**Computed band gap, effective hole mass and effective electron mass of crystals of space group C2**

For 6 crystals of space group C2, the table gives the band gap, effective hole mass and effective electron mass, as calculated with AM05 in VASP 6.6.1. The crystal structures were relaxed beforehand with r2SCAN.

| crystal | band gap (eV) | hole mass (mₑ) | electron mass (mₑ) |
|---|---|---|---|
| WSnO5 | 2.23 | 3.020 | 1.243 |
| ScAlCdTe2S2 | 1.66 | 0.808 | 0.863 |
| Zr3Ge3N8 | 1.59 | 0.956 | 0.675 |
| Si8Ge7C | 0.31 | 0.209 | 0.276 |
| Hf3Ge3N8 | 1.78 | 0.873 | 0.684 |
| AlInCdTe2S2 | 1.15 | 0.354 | 0.181 |

The band gap is largest for WSnO5 (2.23 eV) and smallest for Si8Ge7C (0.31 eV). The effective electron mass tends to be larger where the band gap is larger. Counterexample: Hf3Ge3N8 and ScAlCdTe2S2. Band gap: 1.78 eV and 1.66 eV. Effective electron mass: 0.684 mₑ and 0.863 mₑ. So Hf3Ge3N8 has the larger band gap and yet the smaller effective electron mass. Measured band gaps are usually larger than those calculated with AM05.